Computed density of states near the Fermi level and maximum atomic spin moment for films that contain platinum

The 12 films that contain platinum in the table below were treated with WC in FLEUR, and their calculated density of states near the Fermi level and maximum atomic spin moment are listed. Structural relaxation had been performed separately, using PBE, before the properties were calculated.

| crystal | crystal structure | film | DOS within 0.2 eV of the Fermi level (states/eV per atom) | max. spin moment of an atom (μB) |
|---|---|---|---|---|
| Ni2Pd3Pt5(101) | – | 11 Å, Ni at the surface | 1.96 | 0.9 |
| Ni3Pt(111) | Cu3Au type | 4.2 Å | 1.86 | 0.8 |
| NiPdPt2(110) | Pmmm | 8.9 Å | 1.73 | 0.9 |
| Co2Ni2AuPt(001) | – | 13 Å, Au at the surface | 1.31 | 1.9 |
| Co2Ni2PdPt(001) | – | 13 Å, Pd at the surface | 1.29 | 1.9 |
| Co2PdPt(110) | Pmmm | 8.7 Å | 1.28 | 2.0 |
| CoNiPt(001) | – | 13 Å, Pt at the surface | 1.27 | 1.9 |
| CoPt(101) | P4/mmm | 13.1 Å | 1.21 | 2.0 |
| AlCo2Ni2Pt(001) | – | 13 Å, Al at the surface | 1.16 | 1.8 |
| MnPt3(111) | Cu3Au type | 6.8 Å | 1.11 | 4.1 |
| FeCo2Pt(110) | – | 8 Å, Pt at the surface | 1.05 | 2.8 |
| Fe2NiPt3(001) | P2/m | 13.2 Å | 1.04 | 3.1 |

Values of the maximum atomic spin moment range from 0.8 μB for Ni3Pt(111) to 4.1 μB for MnPt3(111). The density of states near the Fermi level broadly decreases as the maximum atomic spin moment increases across the table. The comparison of Co2PdPt(110) with AlCo2Ni2Pt(001) runs counter to this trend. Although Co2PdPt(110) has the larger maximum atomic spin moment of the two (2.0 μB against 1.8 μB), its density of states near the Fermi level is higher (1.28 states/eV per atom against 1.16 states/eV per atom).